## Volume per atom, maximum zone-centre phonon frequency without LO shift and density of crystals that contain nitrogen

For 10 crystals that contain nitrogen, the volume per atom, maximum zone-centre phonon frequency without LO shift and density below were calculated with SevenNet-l3i5 in SevenNet.

```json
[
  {"crystal": "Sn2TeN (Pmm2)", "volume per atom (Å³)": 22.72, "max. phonon at Γ, no LO shift (cm⁻¹)": 258.30, "density (g/cm³)": 6.9},
  {"crystal": "Ti4Cr3N7 (C2/m)", "volume per atom (Å³)": 9.36, "max. phonon at Γ, no LO shift (cm⁻¹)": 520.64, "density (g/cm³)": 5.6},
  {"crystal": "Zr6HfTiN8 (P2/m)", "volume per atom (Å³)": 11.90, "max. phonon at Γ, no LO shift (cm⁻¹)": 528.03, "density (g/cm³)": 7.7},
  {"crystal": "ScInN2 (C2/m)", "volume per atom (Å³)": 12.36, "max. phonon at Γ, no LO shift (cm⁻¹)": 559.30, "density (g/cm³)": 6.3},
  {"crystal": "TiVCN (P4/mmm)", "volume per atom (Å³)": 9.36, "max. phonon at Γ, no LO shift (cm⁻¹)": 628.71, "density (g/cm³)": 5.5},
  {"crystal": "Hf2TiC2N (P-3m1)", "volume per atom (Å³)": 11.63, "max. phonon at Γ, no LO shift (cm⁻¹)": 631.49, "density (g/cm³)": 10.5},
  {"crystal": "Ga3InN4 (P-4m2)", "volume per atom (Å³)": 12.77, "max. phonon at Γ, no LO shift (cm⁻¹)": 639.01, "density (g/cm³)": 6.2},
  {"crystal": "ScAlN2 (P3m1)", "volume per atom (Å³)": 12.58, "max. phonon at Γ, no LO shift (cm⁻¹)": 697.74, "density (g/cm³)": 3.3},
  {"crystal": "Ba2VPN4 (P4mm)", "volume per atom (Å³)": 15.51, "max. phonon at Γ, no LO shift (cm⁻¹)": 738.25, "density (g/cm³)": 5.5},
  {"crystal": "Nb2WCN2 (I4mm)", "volume per atom (Å³)": 10.93, "max. phonon at Γ, no LO shift (cm⁻¹)": 758.27, "density (g/cm³)": 10.4}
]
```

The highest maximum zone-centre phonon frequency without LO shift belongs to Nb2WCN2, the lowest to Sn2TeN. No clear trend links density and maximum zone-centre phonon frequency without LO shift across these crystals. Ti4Cr3N7 and Ba2VPN4 have nearly the same density (5.6 g/cm³ and 5.5 g/cm³) but clearly different maximum zone-centre phonon frequency without LO shift: 520.64 cm⁻¹ against 738.25 cm⁻¹.